## Calculated lattice parameter a, density and band gap of crystals of space group R-3m

We calculated the lattice parameter a, density and band gap of 10 crystals of space group R-3m with PBE+D4, using VASP 6.6.1, and the results are listed below. Unlike the other columns, the mean atomic mass is taken from the formula and not from the calculations.

```
crystal   a (Å)  density (g/cm³)  band gap (eV)  mean atomic mass (u)
LiAlO2   2.8063            3.403          6.428                 16.48
Mg3ZnO4  2.9996            4.408          3.268                 25.29
S        3.5806            3.235          0.000                 32.06
AgHF2    3.7787            4.227          1.600                 36.72
NaInO2   3.2652            5.581          1.999                 42.45
Sr2HN    3.7884            4.053          1.787                 47.56
In2Se3   3.9774            6.216          0.000                 93.31
Sb2Se3   4.0230            6.078          0.000                 96.09
Sb       4.3228            6.811          0.000                121.76
Bi2Se3   4.1443            7.728          0.149                130.97
```

The mean band gap is 3.898 eV for the 3 crystals that contain oxygen and 0.505 eV for all others. On the whole, a larger band gap goes with a smaller lattice parameter a in this table. Expect some exceptions. An example that breaks the pattern: Bi2Se3 (band gap 0.149 eV, lattice parameter a 4.1443 Å) and S (band gap 0.000 eV, lattice parameter a 3.5806 Å). Although the band gap of Bi2Se3 is larger, its lattice parameter a is larger.

With PBE+D4, calculated band gaps tend to come out smaller than measured ones.